Survey of density and volume per atom in crystals that contain molybdenum

Using Quantum ESPRESSO with revPBE, we computed the density and volume per atom for a set of 12 crystals that contain molybdenum, listed in the table that follows. The mean atomic mass listed for each crystal is fixed by its formula and is not an outcome of the calculations.

| crystal | structure | density (g/cm³) | volume per atom (Å³) | mean atomic mass (u) |
|---|---|---|---|---|
| TiAlMoC | P-3m1 | 5.516 | 13.758 | 45.7 |
| Ba2ZnMoO6 | Fm-3m | 6.325 | 13.965 | 53.2 |
| AlMo | R-3m | 6.468 | 15.781 | 61.5 |
| MoN2 | P6_3/mmc | 7.133 | 9.620 | 41.3 |
| TiCu2Mo | Pmmm | 7.926 | 14.189 | 67.7 |
| NbMoCN | P3m1 | 8.206 | 10.870 | 53.7 |
| MoAs | I4_1md | 8.537 | 16.618 | 85.4 |
| Nb3AlPtMo3 | R3 | 9.865 | 16.594 | 98.6 |
| CoRu2Mo | P-6m2 | 10.707 | 13.843 | 89.3 |
| Co2Ru4WMo | P-6m2 | 11.954 | 13.925 | 100.2 |
| WMo2 | I4/mmm | 12.993 | 16.006 | 125.2 |
| TaMo | CsCl type | 13.536 | 16.984 | 138.4 |

As a rule, though not without exceptions, a crystal with a higher mean atomic mass in this table also has a higher density. Compare Ba2ZnMoO6 with MoN2: the mean atomic mass is higher for Ba2ZnMoO6 (53.2 u against 41.3 u), while the density is lower (6.325 g/cm³ against 7.133 g/cm³).

Why is Ba2ZnMoO6 less dense than MoN2 when its atoms are heavier? Each atom takes up more room (13.965 Å³ against 9.620 Å³), and that outweighs the extra mass. Of all the crystals, 3 contain aluminium. Their mean density is 7.283 g/cm³, against 9.702 g/cm³ for the remaining ones.

Volumes from revPBE tend to be a little larger than measured ones, which makes the densities slightly too low.